**Computed ionisation energy, electron affinity and band gap for films that contain silicon**

Using CP2K at the PBEsol level, the ionisation energy, electron affinity and band gap were worked out for 17 films that contain silicon, as the table shows.

| crystal | crystal structure | film | ionisation energy (eV) | electron affinity (eV) | band gap (eV) |
|---|---|---|---|---|---|
| Ca2Si(111) | antifluorite | 8.3 Å | 2.78 | 1.94 | 0.84 |
| Ca4SiGe(101) | P4/mmm | 8.2 Å | 2.81 | 2.03 | 0.78 |
| Y2Si2O7(110) | C2/m | 10.7 Å | 6.45 | 2.17 | 4.29 |
| SiC(110) | zinc blende | 4.6 Å, H-capped | 5.12 | 2.52 | 2.60 |
| SiGe3(110) | C2/m | 3.8 Å, H-capped | 5.49 | 2.86 | 2.62 |
| ZrSiN2F2(010) | Fdd2 | 7.4 Å | 6.08 | 3.36 | 2.72 |
| SiGe(110) | zinc blende | 17.7 Å, H-capped | 4.45 | 3.62 | 0.83 |
| ZnSiN2(100) | Pna2_1 | 10.5 Å | 5.70 | 3.65 | 2.05 |
| CaAl2Si2(11-20) | P-3m1 | 4.1 Å | 4.68 | 3.95 | 0.73 |
| Si5Se2O8(0001) | – | 9 Å, Se at the surface | 6.43 | 4.10 | 2.33 |
| Si5S2O8(0001) | – | 9 Å, S at the surface | 7.15 | 4.31 | 2.84 |
| Si2GeC(100) | Pmn2_1 | 8.5 Å | 4.91 | 4.60 | 0.31 |
| SiO2(0001) | – | 9 Å, O at the surface | 8.34 | 4.70 | 3.64 |
| Ge2SiN4(010) | P2_1/m | 4.5 Å | 5.98 | 5.48 | 0.50 |
| TiSiO4(110) | Imm2 | 4.9 Å | 6.15 | 5.54 | 0.61 |
| SiGeO4(110) | I4_1md | 4.3 Å | 8.83 | 5.67 | 3.16 |
| HfSiO4(010) | Cmmm | 13.0 Å | 7.46 | 5.86 | 1.60 |

Crystals with a higher ionisation energy mostly had a larger electron affinity as well. The tendency did not hold for Y2Si2O7(110) and Si2GeC(100). Although Y2Si2O7(110) had the higher ionisation energy, 6.45 eV against 4.91 eV, its electron affinity was smaller (2.17 eV against 4.60 eV). Similar ionisation energies did not mean similar electron affinities: ZrSiN2F2(010) and Ge2SiN4(010) had 6.08 eV and 5.98 eV, but 3.36 eV and 5.48 eV.